Calculated elastic constant C13, elastic constant C12, mean nearest-neighbour distance and density for crystals of space group P3m1 that contain germanium

Below are the elastic constant C13, elastic constant C12, mean nearest-neighbour distance and density for 7 crystals of space group P3m1 that contain germanium. All values are my own calculations, done with SevenNet-l3i5 in SevenNet.

| crystal | C13 (GPa) | C12 (GPa) | mean nearest-neighbour distance (Å) | density (g/cm³) |
|---|---|---|---|---|
| Si2GeSn3 | 31.9 | 32 | 2.565 | 4.7 |
| SiGe3Sn2 | 40.6 | 40 | 2.554 | 5.0 |
| MoGeSnC | 68.7 | 79 | 2.176 | 6.6 |
| Ta2GeC | 127.8 | 90 | 2.181 | 11.1 |
| MgGeN2 | 70.5 | 110 | 1.891 | 4.2 |
| Mo2GeSn | 78.7 | 130 | 2.631 | 7.7 |
| MnCoMo2Ge2 | 125.4 | 156 | 2.492 | 9.1 |

The elastic constant C12 ranges from 32 GPa for Si2GeSn3 to 156 GPa for MnCoMo2Ge2. As a rule in this table, a higher elastic constant C12 goes together with a higher elastic constant C13. An exception is Mo2GeSn: its elastic constant C12 is higher than that of Ta2GeC (130 GPa against 90 GPa), yet its elastic constant C13 is lower (78.7 GPa against 127.8 GPa). Taking only the 3 crystals that contain molybdenum, I get a mean elastic constant C12 of 122 GPa, against 68 GPa for all other entries.